All values in the table come from PET-OMat-S+D3(BJ) calculations in UPET, and they cover the mean nearest-neighbour distance and elastic constant C12 of 17 crystals that contain magnesium.

```
crystal              mean nearest-neighbour distance (Å)  C12 (GPa)
MgZnSe2 (P3m1)                                      2.48      44.56
Mg2SiSnN4 (I-4)                                     1.88     100.99
Mg2SeS (P-4m2)                                      2.48      32.75
MgSiP2 (I-42d)                                      2.31      57.95
Mg3Te2Se (P3m1)                                     2.67      33.46
MgPbP2 (I-42d)                                      2.55      45.10
BaMg2AsP (P4mm)                                     2.67      11.70
MgZn2CdSe2S2 (P3m1)                                 2.42      46.46
MgSn2I3Br3 (P-31m)                                  2.86      22.15
Mg2PI (R3m)                                         2.53      36.37
SrMgSe2 (R-3m)                                      2.85      36.79
MgTe2 (Pa-3)                                        2.82      29.09
Mg3ZnO4 (R-3m)                                      2.11      92.94
CaMg2BiP (P3m1)                                     2.74      35.63
MgZn4Se4S (R3m)                                     2.43      43.66
MgSn2I6 (P-31m)                                     2.98      19.02
MgZnSe2 (R3m)                                       2.48      40.42
```

In terms of elastic constant C12, the range runs from 11.70 GPa for BaMg2AsP up to 100.99 GPa for Mg2SiSnN4. There is a tendency for a higher elastic constant C12 to come with a smaller mean nearest-neighbour distance. Compare SrMgSe2 with Mg2SeS. The elastic constant C12 of SrMgSe2 is higher (36.79 GPa against 32.75 GPa), and still its mean nearest-neighbour distance of 2.85 Å is larger than that of Mg2SeS, which is 2.48 Å. Averaged over the 3 crystals that contain iodine, the elastic constant C12 comes to 25.85 GPa. For the rest it is 46.54 GPa.